Values of volume per atom and density for 17 crystals that contain palladium follow. They were calculated with SevenNet-0 in SevenNet.

```
crystal               volume per atom (Å³)  density (g/cm³)
BaPdS2 (Imma)                        23.20              5.5
NiPdSiGe (Pmm2)                      13.89              7.9
Mn6PdRuN2 (P4/mmm)                   11.27              8.3
GdPd2P2 (I4/mmm)                     17.00              8.4
Co2Ni3Pd3Ge8 (Pm)                    14.56              8.5
YPdBi (half-Heusler)                 25.51              8.8
Ni3Pd (Fm-3m)                        12.06              9.7
Ni2PdIrGe4 (Pm)                      14.97              9.8
Co10NiPd5 (Pm)                       12.46              9.8
Al2PdPt (P4/mmm)                     14.72             10.0
FePdSn2Pb2 (C2)                      22.18             10.2
CoPd (Pmma)                          13.46             10.2
Mn2FePd9 (P4/mmm)                    15.09             10.3
HfPdSi (Pnma)                        16.32             10.6
Co2Ni2PdPt (P3m1)                    12.67             11.7
YbPd4Pt (Cmmm)                       18.22             12.1
Pd3Pt5Mo4 (C2)                       15.36             15.1
```

The density is highest for Pd3Pt5Mo4 (15.1 g/cm³) and lowest for BaPdS2 (5.5 g/cm³). Here the density says little about the volume per atom. Densities are obtained as mean atomic mass (u) divided by volume per atom (Å³), times 1.6605 for g/cm³. With density values of 10.0 g/cm³ and 10.2 g/cm³, Al2PdPt and FePdSn2Pb2 are close, yet their volume per atom differs clearly: 14.72 Å³ against 22.18 Å³. Averaged over the 4 crystals that contain platinum, the density is 12.2 g/cm³. Over the others it is 9.1 g/cm³.